### Crystals of space group P4/nmm that contain selenium: volume per atom, lattice parameter c and minimum direct gap

The volume per atom, lattice parameter c and minimum direct gap tabulated here were calculated for 7 crystals of space group P4/nmm that contain selenium. The calculations used PBE and were run in VASP 6.6.1. Unlike the other columns, the mean atomic mass is taken from the formula rather than from the calculations.

```
crystal   mean atomic mass (u)  volume per atom (Å³)  c (Å)  minimum direct gap (eV)
SrAgHSe                     69                 20.20  9.096                     1.15
CsNaSe                      78                 34.69  8.228                     2.12
SrAgSeF                     73                 20.71  9.368                     1.04
LaCuSeO                     74                 18.37  8.854                     1.52
CuBiSeO                     92                 17.79  9.098                     0.31
SrAgSeCl                    77                 24.87  9.590                     1.08
SrAgSeBr                    89                 26.73  9.384                     0.72
```

Of the crystals listed, CsNaSe has the largest minimum direct gap, at 2.12 eV, and CuBiSeO the smallest minimum direct gap, at 0.31 eV. Crystals with a larger lattice parameter c tend, on the whole, to have a smaller minimum direct gap.

One departure from the trend involves SrAgSeCl and CuBiSeO. The lattice parameter c is 9.590 Å for SrAgSeCl and 9.098 Å for CuBiSeO, whereas the minimum direct gap is 1.08 eV and 0.31 eV respectively, so the minimum direct gap of SrAgSeCl is larger despite its larger lattice parameter c. SrAgHSe and CuBiSeO are practically level in lattice parameter c, with 9.096 Å and 9.098 Å, yet their minimum direct gap differs clearly, being 1.15 eV for the former and 0.31 eV for the latter.

As a rule, volumes obtained with PBE are slightly above measured values, leaving densities slightly below them. It should be borne in mind that some of these crystals exist only on paper, as calculations such as these cannot establish whether each can be made.